Computed transverse speed of sound, shear modulus and band gap for crystals that contain hydrogen

For 6 crystals that contain hydrogen, the transverse speed of sound, shear modulus and band gap were calculated with r2SCAN in VASP 6.6.1. The values are collected in the following table.

| crystal | structure | transverse speed of sound (km/s) | shear modulus (GPa) | band gap (eV) |
|---|---|---|---|---|
| Cs2PtH6 | Fm-3m | 1.1 | 5.64 | 4.2 |
| CaMg3H8 | Immm | 4.2 | 26.42 | 3.3 |
| Al3GaH12 | R-3m | 4.8 | 33.98 | 2.6 |
| MgH2 | Pnma | 4.0 | 28.42 | 2.5 |
| LaH2 | fluorite | 2.7 | 37.11 | 0.0 |
| CoPtH6 | R-3 | 2.1 | 34.20 | 0.0 |

Crystals with a larger band gap tend to have a lower shear modulus. The trend does not hold for Al3GaH12 and MgH2. Although the band gap of Al3GaH12 is larger, at 2.6 eV compared with 2.5 eV, its shear modulus is higher: 33.98 GPa against 28.42 GPa.